Calculated values of outward shift of the neighbours, density of states near the Fermi level and maximum shift of a host atom for 8 zirconium vacancies follow. All runs used r2SCAN in the unnamed code.

```
crystal     crystal structure                                              defect  mean outward shift of neighbours (Å)  DOS within 0.4 eV of the Fermi level (states/eV per atom)  max. shift of a host atom (Å)
ZrPt3Si4                   Pm                        Zr vacancy, cell of 31 atoms                                  -0.2                                                       0.39                           0.44
Zr2HfTiSi4                 Pm          Zr vacancy (site 1 of 2), cell of 31 atoms                                  -0.1                                                       0.40                           0.13
ZrAg                   P4/nmm                        Zr vacancy, cell of 31 atoms                                  -0.1                                                       0.59                           0.24
Zr2Ta5C7                 C2/m                        Zr vacancy, cell of 27 atoms                                   0.0                                                       0.22                           0.15
ZrTi2N3                I4/mmm                        Zr vacancy, cell of 29 atoms                                   0.1                                                       0.33                           0.14
ZrN                 rock salt                        Zr vacancy, cell of 53 atoms                                   0.1                                                       0.27                           0.09
Zr7HfN8                  C2/m          Zr vacancy (site 1 of 4), cell of 31 atoms                                   0.1                                                       0.26                           0.14
Zr4C3N                  Pm-3m  Zr vacancy (next to 4 C and 2 N), cell of 31 atoms                                   0.1                                                       0.18                           0.14
```

- Outward shift of the neighbours and density of states near the Fermi level mostly move in opposite directions here.
- One exception: the Zr vacancy in ZrTi2N3 has a larger outward shift of the neighbours than the Zr vacancy in Zr2Ta5C7 (0.1 Å against 0.0 Å), while its density of states near the Fermi level is higher (0.33 states/eV per atom against 0.22 states/eV per atom).
- The 4 crystals that contain nitrogen have a mean density of states near the Fermi level of 0.26 states/eV per atom, the others one of 0.40 states/eV per atom.